Unnamed-code calculations at the PBE level gave the densities of 14 crystals of space group P4/mmm that contain fluorine shown in the table. The mean atomic mass is not a result of the calculations. It follows directly from the chemical formula.

| crystal | mean atomic mass (u) | density (g/cm³) |
|---|---|---|
| Ta5F2 | 134.7 | 14.45 |
| Y3F | 71.4 | 4.33 |
| SnF | 68.9 | 5.24 |
| Zn3F | 53.8 | 5.66 |
| TiSeF2 | 41.2 | 3.61 |
| Zn2BF | 40.1 | 6.02 |
| ScZrF4 | 35.4 | 4.65 |
| NaCdF4 | 35.2 | 3.03 |
| Ca3F | 34.8 | 1.66 |
| ZnBrF5 | 34.3 | 4.89 |
| Sc2SiF2 | 31.2 | 2.17 |
| KF | 29.0 | 2.79 |
| KMgF3 | 24.1 | 3.00 |
| HF | 10.0 | 1.73 |

- There is a tendency for the mean atomic mass to be higher in crystals whose density is higher.
- The trend is broken by Zn2BF and Y3F. With 6.02 g/cm³, Zn2BF has a higher density than Y3F with 4.33 g/cm³, but the mean atomic mass of Zn2BF (40.1 u) is lower than that of Y3F (71.4 u).
- Density is mean atomic mass over volume per atom. The atoms of Y3F are heavier than those of Zn2BF, but the volume per atom of Y3F (27.42 Å³ against 11.08 Å³) is larger by a greater factor, so Y3F is less dense.
- With 14.45 g/cm³, Ta5F2 has the highest density in the table, while Ca3F has the lowest, 1.66 g/cm³.